Crystals that contain tungsten: minimum direct gaps

Below are calculated minimum direct gaps for 7 crystals that contain tungsten. Method: LAK, program: VASP. The geometries used here were relaxed with r2SCAN first. No calculation is behind the mean atomic mass. It is read off the formula.

```
crystal   structure  minimum direct gap (eV)  mean atomic mass (u)
Hf2WSiO8         Pm                      0.5                  58.1
WMoO6          P4mm                      0.6                  47.0
WPb3O6        Fm-3m                      0.9                  90.1
WSnO5        Pmn2_1                      1.7                  54.6
InAgW2O8       P2/c                      2.4                  59.9
WSnO5          I4mm                      2.8                  54.6
Zn6WMoN8         Pm                      3.0                  49.0
```

Sorting by mean atomic mass tells little about minimum direct gap. The two look unrelated in this set. The minimum direct gap runs from 0.5 eV for Hf2WSiO8 up to 3.0 eV for Zn6WMoN8.